For 16 crystals that contain antimony, we calculate the density and mean nearest-neighbour distance with PBEsol, running the calculations in SIESTA, and collect the results in the table below. Unlike the other columns, the mean atomic mass needs no calculation beyond the formula itself.

```
crystal          structure  density (g/cm³)  mean atomic mass (u)  mean nearest-neighbour distance (Å)
GaSbAsN                 Pm             5.98                 70.10                                 2.18
GaIn2Sb3             P-3m1             6.98                110.77                                 2.95
In2Ag2SnSb           P-4m2             7.65                114.31                                 2.88
SrCd2Sb2             P-3m1             6.21                111.19                                 2.97
TlSbTe2               R-3m             7.29                145.34                                 3.16
MgHgSb        half-Heusler             7.33                115.55                                 2.94
Al3InSb3N              R3m             4.85                 71.88                                 2.28
CrSb             NiAs type             7.26                 86.88                                 2.72
Al3Sb2As              P3m1             4.03                 66.56                                 2.58
Sr2NbSbTe6           P-3m1             5.54                115.55                                 2.98
In8AuSb               C222             7.87                123.73                                 2.87
GaIn2Sb3             I-4m2             5.59                110.77                                 2.76
Al3Ga3Sb5P            P3m1             4.63                 77.49                                 2.59
Al2GaIn4BSb8            Cm             5.34                 97.99                                 2.60
AlGa2Sb3              P3m1             5.02                 88.62                                 2.67
AlInSbAs              P3m1             4.88                 84.62                                 2.62
```

Where the mean atomic mass is higher, the density tends to be higher too. Compare Sr2NbSbTe6 with CrSb. The mean atomic mass is higher for Sr2NbSbTe6, 115.55 u against 86.88 u, and still the density of Sr2NbSbTe6 is lower: 5.54 g/cm³ against 7.26 g/cm³. Although its atoms are heavier, Sr2NbSbTe6 is less dense than CrSb. Density equals mean atomic mass over volume per atom, and each atom of Sr2NbSbTe6 occupies 34.6 Å³, compared with 19.9 Å³ in CrSb. That extra room explains the difference. Compare In2Ag2SnSb and Sr2NbSbTe6: almost equal in mean atomic mass (114.31 u and 115.55 u), they part ways in density (7.65 g/cm³ and 5.54 g/cm³). Between Al3Sb2As, at 4.03 g/cm³, and In8AuSb, at 7.87 g/cm³, lie the densities of all the other crystals.